Crystals of space group I-42d: density and volume per atom

The values of density and volume per atom in the table come from CHGNet 0.3.0 calculations in the chgnet package on 9 crystals of space group I-42d. The mean atomic mass does not come from the calculations but follows from the formula.

```
crystal,mean atomic mass (u),density (g/cm³),volume per atom (Å³)
ZnBeO2,26.60,4.8,9.296
MgSiP2,28.58,2.3,21.038
LiInTe2,94.24,4.6,33.833
GaCuS2,49.35,4.3,19.093
LiAlTe2,72.28,4.0,29.965
GaAgSe2,83.88,5.4,25.842
LiGaTe2,82.97,4.6,30.216
ZnSiAs2,60.83,4.5,22.261
SiO2,20.03,2.1,15.843
```

The table places LiInTe2 at the top in volume per atom, with 33.833 Å³, and ZnBeO2 at the bottom, with 9.296 Å³. A larger volume per atom tends to go with a higher mean atomic mass in this set.

MgSiP2 and GaCuS2 run against this tendency: MgSiP2 has the larger volume per atom of the two (21.038 Å³ against 19.093 Å³), yet its mean atomic mass, 28.58 u, is lower than that of GaCuS2, 49.35 u. The 3 crystals that contain tellurium have a mean volume per atom of 31.338 Å³, the others one of 18.895 Å³.